Calculations with VASP 6.6.1 at the PBE+D3(BJ) level supply the transverse speed of sound and shear modulus of the 10 crystals of three elements assembled in the table.

```
crystal                    transverse speed of sound (km/s)  shear modulus (GPa)
SrMgO2 (P4/mmm)                                       4.148                   74
LiMgF3 (cubic perovskite)                             4.104                   42
KMgF3 (cubic perovskite)                              3.908                   47
SrCaH4 (P4/mmm)                                       3.392                   29
SrCaH4 (P4/nmm)                                       3.373                   29
Al3GaSb4 (P-43m)                                      2.550                   30
AlGa3Sb4 (P-43m)                                      2.412                   30
Al2BiAs (P-4m2)                                       2.388                   30
ZnHgS2 (P3m1)                                         1.850                   21
Hg3SeS2 (C2)                                          1.299                   14
```

Of the crystals in the table, SrMgO2 has the highest shear modulus, at 74 GPa, while Hg3SeS2 has the lowest, at 14 GPa. The data suggest that the shear modulus is generally higher in crystals whose transverse speed of sound is higher. One departure from the trend concerns SrCaH4 (P4/mmm) and AlGa3Sb4. Although the transverse speed of sound of SrCaH4 (P4/mmm) is higher, at 3.392 km/s compared with 2.412 km/s, its shear modulus is lower, 29 GPa against 30 GPa. SrMgO2 and LiMgF3 have nearly the same transverse speed of sound, 4.148 km/s and 4.104 km/s, but clearly different shear moduli, 74 GPa and 42 GPa.